The table below lists the elastic constant C44, shear modulus and density of 16 crystals that contain manganese. All values were calculated with MACE-MPA-0 in MACE.

| crystal | C44 (GPa) | shear modulus (GPa) | density (g/cm³) |
|---|---|---|---|
| Mn2W (P6_3/mmc) | 89.7 | 90 | 13.0 |
| Mn2ReSnC (P4/mmm) | 46.9 | 64 | 11.0 |
| Mn6PdIr (P-6m2) | 57.5 | 79 | 10.4 |
| Mn2AlGaPb2 (P4mm) | 20.7 | 21 | 8.6 |
| Mn3Ga2Co6Ge (P-3m1) | 78.6 | 91 | 8.6 |
| Mn3Ga2Co6Si (P-3m1) | 85.4 | 99 | 8.2 |
| MnFe2 (P-3m1) | 71.4 | 83 | 8.2 |
| Mn2Co2SiGe (P-6m2) | 43.9 | 71 | 7.6 |
| Li2Ta3MnO8 (R3m) | 15.2 | 29 | 7.3 |
| VMnN (I-4m2) | 67.8 | 74 | 6.7 |
| Ti2MnCo (P4/mmm) | 65.9 | 74 | 6.7 |
| Zr5Mn5Si6 (P31m) | 59.7 | 56 | 5.8 |
| MnGe3TeSe3 (P4/mmm) | 22.0 | 33 | 5.7 |
| MnCoS2 (R-3m) | 38.5 | 35 | 5.0 |
| MnAl2B6 (R-3m) | 54.0 | 93 | 3.9 |
| LiMnS2 (R-3m) | 26.2 | 28 | 3.3 |

There is a general tendency for a higher shear modulus to go with a higher elastic constant C44. Do not expect it to hold for every pair. There are exceptions, MnAl2B6 among them. Its shear modulus (93 GPa) is higher than that of VMnN (74 GPa), while its elastic constant C44 (54.0 GPa) is lower than that of VMnN (67.8 GPa). A further case is Mn2Co2SiGe compared with Zr5Mn5Si6: Mn2Co2SiGe has a higher shear modulus, 71 GPa against 56 GPa, but an elastic constant C44 that is lower, 43.9 GPa against 59.7 GPa. The highest elastic constant C44 in the table belongs to Mn2W, at 89.7 GPa. At the other end, Li2Ta3MnO8 has the lowest elastic constant C44, at 15.2 GPa.